### Calculated density and lattice parameter a across crystals of space group Fm-3m that contain magnesium

The values of density and lattice parameter a in the table come from LDA calculations in VASP on 7 crystals of space group Fm-3m that contain magnesium. Unlike the other columns, the mean atomic mass depends only on the formula.

```
crystal  mean atomic mass (u)  density (g/cm³)   a (Å)
Sr3Mg                   71.79             3.07  8.5368
Ca3Mg                   36.13             1.84  8.0454
Mg2FeH6                 12.28             2.98  6.2654
Y3Mg                    72.76             4.42  7.5873
Li3Mg                   11.28             0.99  6.7024
CaMg3                   28.25             1.95  7.2742
MgRe3                  145.73            16.79  6.1325
```

Sr3Mg shows the largest lattice parameter a in the table (8.5368 Å), while MgRe3 shows the smallest (6.1325 Å). In this table, the density and the lattice parameter a show no clear relation.